## Crystals of space group P3m1 that contain tin: calculated lattice parameter c, band gap and volume per atom

The following table gives calculated values for the lattice parameter c, band gap and volume per atom of 7 crystals of space group P3m1 that contain tin. The calculations were carried out in GPAW 26.7.0 with rSCAN.

| crystal | c (Å) | band gap (eV) | volume per atom (Å³) |
|---|---|---|---|
| SiSn2 | 10.75 | 0.0 | 29.7 |
| InSn | 11.40 | 0.0 | 26.8 |
| MgSnPbS3 | 9.98 | 0.3 | 23.0 |
| AlSn | 9.97 | 0.0 | 22.4 |
| Si5Sn | 9.78 | 0.2 | 22.3 |
| AgSn | 10.35 | 0.0 | 22.2 |
| SiSnC2 | 10.95 | 1.4 | 13.1 |

For the crystals listed, lattice parameter c and volume per atom appear to be unrelated. The lattice parameter c ranges from 9.78 Å for Si5Sn to 11.40 Å for InSn.